The density and lattice parameter b of crystals of space group I2_12_12_1 that contain tin

The table covers 12 crystals of space group I2_12_12_1 that contain tin. Its columns give the density and lattice parameter b. Every value comes from a calculation with PET-OMat-S in UPET.

```
crystal,density (g/cm³),b (Å)
SiGe2SnC4,5.6,4.68
MgSnAsP,3.8,6.08
ZnSnTeC,6.0,5.50
GeSn2C,6.1,5.76
MgSnSbP,4.1,6.34
GeSn,5.3,6.22
GeSn2Pb,6.1,6.54
SiGe2Sn,4.7,5.92
CdSnAsP,5.0,6.14
MgSnBiP,5.1,6.42
SiGeSn2,4.9,6.14
SiSn,4.4,6.05
```

Sorting by the lattice parameter b does not sort the density in any clear way. Averaged over the 3 crystals that contain carbon, the density is 5.9 g/cm³. Averaged over the others, it is 4.8 g/cm³. The lattice parameter b is almost equal for MgSnAsP (6.08 Å) and CdSnAsP (6.14 Å). The density is not: 3.8 g/cm³ for MgSnAsP, 5.0 g/cm³ for CdSnAsP. Going down a group changes one element in MgSnAsP 3.8 g/cm³, MgSnSbP 4.1 g/cm³, MgSnBiP 5.1 g/cm³. The density increases at each step.